The table brings together 11 crystals that contain tellurium and their minimum optical phonon frequency, volume per atom and maximum zone-centre phonon frequency without LO shift, every figure the result of a calculation with PET-MAD-S 1.6, run in UPET 0.3.1.

| crystal | structure | min. optical phonon at Γ (cm⁻¹) | volume per atom (Å³) | max. phonon at Γ, no LO shift (cm⁻¹) |
|---|---|---|---|---|
| MoTe3O12 | P4/mmm | -204 | 13.60 | 977.4 |
| ScGaTe2H2 | Pmm2 | -69 | 18.57 | 1514.5 |
| GaInTe2H2 | Pmm2 | -120 | 19.57 | 1390.6 |
| RhTe2 | CdI2 type | 104 | 24.74 | 177.7 |
| Mg6Te5Se | P-3m1 | 39 | 25.32 | 289.4 |
| Sn4TeSe2S5 | Cm | 54 | 25.66 | 308.0 |
| Zn5Te4Se | Cm | 53 | 27.28 | 204.6 |
| Ge3SnTe4 | C2/m | -82 | 28.10 | 151.6 |
| ZnCd3Te3Se | R3m | 19 | 31.85 | 211.7 |
| Rb2NiTe2 | Immm | 44 | 33.54 | 240.6 |
| Cd3Pb3Te4Se2 | P3m1 | -28 | 38.40 | 170.6 |

The volume per atom and the maximum zone-centre phonon frequency without LO shift pull in opposite directions for most of these crystals, a larger volume per atom generally coming with a lower maximum zone-centre phonon frequency without LO shift. The comparison of Rb2NiTe2 with RhTe2 goes against the trend. With 33.54 Å³ to 24.74 Å³, Rb2NiTe2 has the larger volume per atom, but with 240.6 cm⁻¹ to 177.7 cm⁻¹, its maximum zone-centre phonon frequency without LO shift is the higher of the two. Those 5 crystals that contain selenium come out at 29.70 Å³ for the mean volume per atom, and the remaining crystals at 23.02 Å³. For volume per atom, Cd3Pb3Te4Se2 sits at the upper end of the table with 38.40 Å³ and MoTe3O12 at the lower end with 13.60 Å³.

Readers scanning the phonon frequencies will find that imaginary values appear as negative numbers. A single one is enough to show that the structure cannot remain stable in this form.